The following table gives the volume per atom, band gap and Debye temperature of 7 crystals that contain oxygen. The values are results of SOGGA calculations carried out in VASP. The calculations cannot tell whether each of these crystals can be made, and a number of them are purely hypothetical.

| crystal | structure | volume per atom (Å³) | band gap (eV) | elastic Debye temperature (K) |
|---|---|---|---|---|
| TeSeO6 | R-3 | 10.54 | 1.054 | 654.24 |
| LaScO3 | P-6m2 | 18.19 | 1.443 | 381.20 |
| LaLuO3 | P-6m2 | 19.53 | 1.740 | 315.10 |
| Zr2SiGeO8 | I-4m2 | 11.29 | 4.704 | 634.89 |
| Hf2SiGeO8 | I-4m2 | 11.05 | 4.848 | 552.79 |
| ZrHfSiGeO8 | I-4m2 | 11.17 | 4.887 | 587.95 |
| YAl3O6 | R3 | 9.56 | 4.938 | 754.18 |

Sorting the table by Debye temperature shows the volume per atom decreasing for the most part. A departure from this is found for Zr2SiGeO8 and Hf2SiGeO8. Although the Debye temperature of Zr2SiGeO8 is higher (634.89 K versus 552.79 K), its volume per atom is larger (11.29 Å³ versus 11.05 Å³). The highest Debye temperature belongs to YAl3O6 (754.18 K) and the lowest to LaLuO3 (315.10 K).